Computed change in volume per atom and distance to the site's neighbours for point defects in crystals that contain hafnium

This table gathers change in volume per atom and distance to the site's neighbours for 9 point defects in crystals that contain hafnium. All of them came from PET-OMat-S calculations run in UPET.

```
crystal	crystal structure	defect	change in volume (%)	mean distance to neighbours (Å)
HfTa2Nb4N7	C2/m	Bi-doped, cell of 42 atoms	2.355	2.3750
ZrHfN	Pmn2_1	25% C	1.380	2.2798
ZrHf	WC type	Y-doped, cell of 36 atoms	0.694	3.2321
Zr2Hf3C5	R-3m	Sc-doped, cell of 30 atoms	0.090	2.3564
Li2HfMoO6	R3	V-doped, cell of 40 atoms	-0.152	1.9258
Hf2CN	R-3m	7.14% Ti	-1.080	2.2689
Zr2HfN3	P-3m1	Ta-doped, cell of 24 atoms	-1.104	2.2522
MgHfN2	I-42d	Ga-doped, cell of 32 atoms	-1.266	2.0074
ZrHfSi2O8	I-4m2	16.7% B	-1.568	1.5126
```

The change in volume per atom ranged from -1.568 % for ZrHfSi2O8 with 16.7% B to 2.355 % for Bi-doped HfTa2Nb4N7. Crystals with a larger distance to the site's neighbours mostly had a larger change in volume per atom as well.

A counterexample came from Ta-doped Zr2HfN3 and V-doped Li2HfMoO6: with 2.2522 Å the distance to the site's neighbours of Ta-doped Zr2HfN3 was larger than the 1.9258 Å of V-doped Li2HfMoO6, but its change in volume per atom of -1.104 % was smaller than -0.152 %. Although the distance to the site's neighbours of Bi-doped HfTa2Nb4N7 (2.3750 Å) was close to that of Sc-doped Zr2Hf3C5 (2.3564 Å), their changes in volume per atom differed markedly, at 2.355 % and 0.090 %.